Using UPET with PET-OMat-S, the elastic constant C44, elastic constant C11, bulk modulus and Poisson's ratio were calculated for 9 crystals of three elements, and the results are collected below.

| crystal | structure | C44 (GPa) | C11 (GPa) | bulk modulus (GPa) | Poisson's ratio |
|---|---|---|---|---|---|
| FeOs2Sn | Heusler | 91 | 302 | 222.2 | 0.34 |
| Ti5C2N3 | P-6m2 | 38 | 433 | 234.4 | 0.31 |
| K3SF | Pm-3m | 10 | 55 | 23.2 | 0.24 |
| Al2InBi3 | P3m1 | 15 | 62 | 34.9 | 0.28 |
| Ge3SnTe4 | R-3m | 43 | 76 | 41.5 | 0.24 |
| ScCdSi | P-6m2 | 49 | 99 | 71.9 | 0.35 |
| V3Fe3Co2 | P-4m2 | 98 | 316 | 193.0 | 0.32 |
| LuMnRh2 | Heusler | 67 | 197 | 134.0 | 0.31 |
| Pt6SiGe2 | P-6 | 55 | 206 | 178.8 | 0.44 |

The bulk modulus ranges from 23.2 GPa for K3SF to 234.4 GPa for Ti5C2N3. Elastic constant C11 and bulk modulus broadly go together in this set, with a higher elastic constant C11 usually matched by a higher bulk modulus. V3Fe3Co2 and FeOs2Sn run against this tendency. The elastic constant C11 of V3Fe3Co2 is higher (316 GPa against 302 GPa), yet its bulk modulus is lower (193.0 GPa against 222.2 GPa).